**Crystals of the WC type compared by formation energy, volume per atom and lattice parameter c**

Calculations with r2SCAN in VASP 6.6.1 give the formation energy, volume per atom and lattice parameter c shown here. The set holds 9 crystals of the WC type.

| crystal | formation energy (eV/atom) | volume per atom (Å³) | c (Å) |
|---|---|---|---|
| NiCu | 0.05 | 10.91 | 4.113 |
| MoAs | -0.28 | 16.17 | 3.327 |
| GaN | 0.33 | 9.94 | 2.655 |
| TiTe | -0.72 | 21.29 | 3.638 |
| HfN | -1.58 | 11.82 | 2.884 |
| InN | 0.45 | 13.13 | 2.921 |
| AlN | -0.81 | 8.76 | 2.558 |
| ZrC | -0.32 | 13.61 | 2.933 |
| PtRu | 0.14 | 14.45 | 4.403 |

Lattice parameter c and volume per atom tend to move together. Where the lattice parameter c is larger, the volume per atom is mostly larger. Not every crystal fits. NiCu has a larger lattice parameter c than ZrC (4.113 Å against 2.933 Å), but a smaller volume per atom (10.91 Å³ against 13.61 Å³).

The same happens with PtRu and TiTe. Here PtRu has a larger lattice parameter c (4.403 Å, compared with 3.638 Å for TiTe). Its volume per atom, however, is smaller. The values are 14.45 Å³ for PtRu and 21.29 Å³ for TiTe. TiTe has the largest volume per atom in the table, at 21.29 Å³. AlN has the smallest volume per atom, at 8.76 Å³. Split the table in two. The 4 crystals that contain nitrogen average 10.91 Å³ in volume per atom, the others 15.29 Å³.